Values of minimum direct gaps in crystals of two elements

For 11 crystals of two elements, we calculated the minimum direct gaps with HSEsol, using VASP 6.6.1. The results are collected in the table below. The geometries used throughout were relaxed beforehand with r2SCAN+rVV10, a different method from the one used for the properties. The mean atomic mass is not produced by the calculations but is fixed by the formula.

```
crystal           minimum direct gap (eV)  mean atomic mass (u)
BN (P6_3/mmc)                         5.9                  12.4
MgC2 (rutile)                         3.8                  16.1
SiC (P6_3/mmc)                        1.8                  20.0
GeC (P6_3/mmc)                        1.1                  42.3
Se2C (rutile)                         2.9                  56.7
SnC (P6_3/mmc)                        0.7                  65.4
SnS (P4/nmm)                          0.7                  75.4
PtS2 (CdI2 type)                      1.6                  86.4
Te2C (Pbcn)                           1.3                  89.1
Te2C (Cmce)                           1.2                  89.1
SnSe (P4/nmm)                         0.6                  98.8
```

On the whole, the mean atomic mass falls as the minimum direct gap rises. One departure concerns Te2C (Pbcn) and SnC. With 1.3 eV, Te2C (Pbcn) has a larger minimum direct gap than SnC with 0.7 eV, but its mean atomic mass is higher: 89.1 u compared with 65.4 u. In the series SiC 1.8 eV, GeC 1.1 eV, SnC 0.7 eV, where only one element changes down its group, the minimum direct gap decreases step by step. Of the crystals listed, 3 contain tin. Their minimum direct gap averages 0.7 eV, against 2.5 eV for the remaining ones.